Formation energy, mean nearest-neighbour distance and density across crystals of space group R-3 that contain oxygen, computed values

The table below lists the formation energy, mean nearest-neighbour distance and density of 8 crystals of space group R-3 that contain oxygen, all calculated with SevenNet-0 in SevenNet 0.13.0.

| crystal | formation energy (eV/atom) | mean nearest-neighbour distance (Å) | density (g/cm³) |
|---|---|---|---|
| ScAl3O6 | -3.128 | 1.9022 | 3.877 |
| CuAsC2O6 | -1.024 | 1.4822 | 4.112 |
| Sc3GaO6 | -3.131 | 2.0328 | 4.358 |
| CuSbC2O6 | -1.147 | 1.4955 | 4.543 |
| InAgGe2O6 | -1.335 | 2.0235 | 5.307 |
| CuBiC2O6 | -1.203 | 1.5035 | 5.606 |
| CdSiO3 | -2.006 | 1.8765 | 5.853 |
| SiSnPb2O6 | -1.645 | 2.0293 | 9.077 |

The mean nearest-neighbour distance spans the range from 1.4822 Å for CuAsC2O6 to 2.0328 Å for Sc3GaO6. Crystals with a higher formation energy tend to have a smaller mean nearest-neighbour distance, though this is not a strict rule. An example that breaks the trend is InAgGe2O6, which has a higher formation energy than CdSiO3 (-1.335 eV/atom and -2.006 eV/atom) but a mean nearest-neighbour distance that is larger (2.0235 Å and 1.8765 Å). In CuAsC2O6 1.4822 Å, CuSbC2O6 1.4955 Å, CuBiC2O6 1.5035 Å a single element steps down its group while the rest stays the same. The mean nearest-neighbour distance rises steadily along this series.